Computed ionisation energy, electron affinity, band gap and mean nearest-neighbour distance of films with (110) faces that contain oxygen

The table lists 12 films with (110) faces that contain oxygen with their ionisation energy, electron affinity, band gap and mean nearest-neighbour distance. All values were calculated with HSE06 in the unnamed plane-wave code.

\begin{tabular}{lrrrrrr}
\hline
crystal & crystal structure & film & ionisation energy (eV) & electron affinity (eV) & band gap (eV) & mean nearest-neighbour distance (Å) \\
\hline
Ba2Sn3O8(110) & C2/m & 17.1 Å & 5.9 & 2.3 & 3.599 & 2.1173 \\
Sr2SnO4(110) & Cmce & 10.4 Å & 6.0 & 2.2 & 3.792 & 2.1295 \\
LaNbO4(110) & C2/c & 14.6 Å & 6.2 & 0.9 & 5.330 & 1.9439 \\
LaTaO4(110) & Cmc2\_1 & 7.6 Å & 6.6 & 1.3 & 5.371 & 1.9767 \\
YTaO4(110) & C2/c & 4.7 Å & 7.4 & 1.6 & 5.797 & 1.9284 \\
HfO2(110) & Pca2\_1 & 3.6 Å & 7.4 & 1.7 & 5.628 & 1.9756 \\
Bi2SeO6(110) & Ccce & 10.7 Å & 7.4 & 3.3 & 4.107 & 1.8734 \\
ZrO2(110) & P2\_1/c & 3.6 Å & 7.5 & 2.1 & 5.408 & 1.9777 \\
ScTaO4(110) & P2/c & 7.3 Å & 7.7 & 2.7 & 5.073 & 1.8794 \\
MgSiO3(110) & Cmcm & 5.2 Å & 7.8 & 2.5 & 5.373 & 1.7496 \\
Ca2Ge3O8(110) & C2/m & 15.4 Å & 7.9 & 3.0 & 4.870 & 1.8870 \\
Mg2V2O7(110) & C2/m & 10.1 Å & 8.6 & 4.0 & 4.620 & 1.7533 \\
\hline
\end{tabular}

The mean nearest-neighbour distance ranges from 1.7496 Å for MgSiO3(110) to 2.1295 Å for Sr2SnO4(110). The ionisation energy mostly falls as the mean nearest-neighbour distance rises. Crystals with a larger mean nearest-neighbour distance usually show a lower ionisation energy. ZrO2(110) and LaNbO4(110) form an exception. The mean nearest-neighbour distance of ZrO2(110) is 1.9777 Å, against 1.9439 Å for LaNbO4(110). The ionisation energy of ZrO2(110) is 7.5 eV, which is higher than the 6.2 eV of LaNbO4(110). The comparison of Ca2Ge3O8(110) with Bi2SeO6(110) gives another counterexample. For mean nearest-neighbour distance, the values are 1.8870 Å for Ca2Ge3O8(110) and 1.8734 Å for Bi2SeO6(110), so the mean nearest-neighbour distance of Ca2Ge3O8(110) is larger. For ionisation energy, the values are 7.9 eV for Ca2Ge3O8(110) and 7.4 eV for Bi2SeO6(110), so the ionisation energy of Ca2Ge3O8(110) is higher.